# Point defects in crystals that contain copper: change in volume per atom, density of states near the Fermi level and distance to the site's neighbours

Calculations with r2SCAN in the unnamed plane-wave code gave change in volume per atom, density of states near the Fermi level and distance to the site's neighbours for 8 point defects in crystals that contain copper, as tabulated below.

| crystal | crystal structure | defect | change in volume (%) | DOS within 0.4 eV of the Fermi level (states/eV per atom) | mean distance to neighbours (Å) |
|---|---|---|---|---|---|
| SrCa2Cu3O6 | Cmmm | F-doped, cell of 24 atoms | 1.15 | 0.17 | 2.081 |
| LaCuO3 | R-3c | Cl-doped, cell of 40 atoms | 3.56 | 0.26 | 2.168 |
| CoCuSi2 | Pmc2_1 | 12.5% Pt | 2.12 | 0.30 | 2.444 |
| NiCu2Au | P2/m | 12.5% Li | -1.57 | 0.59 | 2.571 |
| TiAlCu2 | Heusler | Mn-doped, cell of 32 atoms | -0.23 | 0.37 | 2.577 |
| Cu3Pt | Cu3Au type | Ir-doped, cell of 32 atoms | -0.26 | 0.45 | 2.591 |
| Cu3Pd | Cu3Au type | Ag-doped, cell of 32 atoms | 0.48 | 0.31 | 2.620 |
| Cu2AuPd6Sn3 | Pmmm | 12.5% Ga | 0.77 | 0.43 | 2.806 |

Change in volume per atom generally runs against density of states near the Fermi level: crystals whose density of states near the Fermi level is higher mostly have a smaller change in volume per atom. Cl-doped LaCuO3 and F-doped SrCa2Cu3O6 do not fit this pattern. Density of states near the Fermi level is higher for Cl-doped LaCuO3 (0.26 states/eV per atom against 0.17 states/eV per atom), while its change in volume per atom is larger (3.56 % against 1.15 %).